**Crystals of three elements: computed Fermi velocity and density of states near the Fermi level**

We look at 11 crystals of three elements in this table. The Fermi velocity and density of states near the Fermi level were calculated with PBEsol, using FLEUR. The column for mean atomic mass needs no calculation. The formula gives it directly.

\begin{tabular}{lrrrr}
\hline
crystal & structure & mean Fermi velocity (×10⁵ m/s) & mean atomic mass (u) & DOS within 0.2 eV of the Fermi level (states/eV per atom) \\
\hline
CoRuSi & half-Heusler & 2.348 & 63 & 0.93 \\
Co2NiIr & P3m1 & 2.496 & 92 & 1.28 \\
VWSi & half-Heusler & 3.046 & 88 & 0.86 \\
Co2NiPt & Cmmm & 3.235 & 93 & 1.10 \\
InAgS2 & R-3m & 3.410 & 72 & 0.19 \\
MnNi2Sb & Heusler & 4.583 & 74 & 0.55 \\
RuMoN2 & R-3m & 4.748 & 56 & 0.67 \\
Ta2AlGa & Pmmm & 5.674 & 115 & 0.39 \\
CuPd2Sn & P-6m2 & 6.200 & 99 & 0.41 \\
NbMoN2 & P-3m1 & 6.201 & 54 & 0.38 \\
Al2PtIr & P4/mmm & 8.889 & 110 & 0.23 \\
\hline
\end{tabular}

Al2PtIr has the highest Fermi velocity in the table, at 8.889 ×10⁵ m/s. CoRuSi has the lowest Fermi velocity, at 2.348 ×10⁵ m/s. The Fermi velocity and the density of states near the Fermi level mostly move in opposite directions here. Where the Fermi velocity is higher, the density of states near the Fermi level is usually lower. CuPd2Sn and InAgS2 break the pattern. CuPd2Sn has the higher Fermi velocity, at 6.200 ×10⁵ m/s against 3.410 ×10⁵ m/s. Its density of states near the Fermi level, 0.41 states/eV per atom, is higher than the 0.19 states/eV per atom of InAgS2.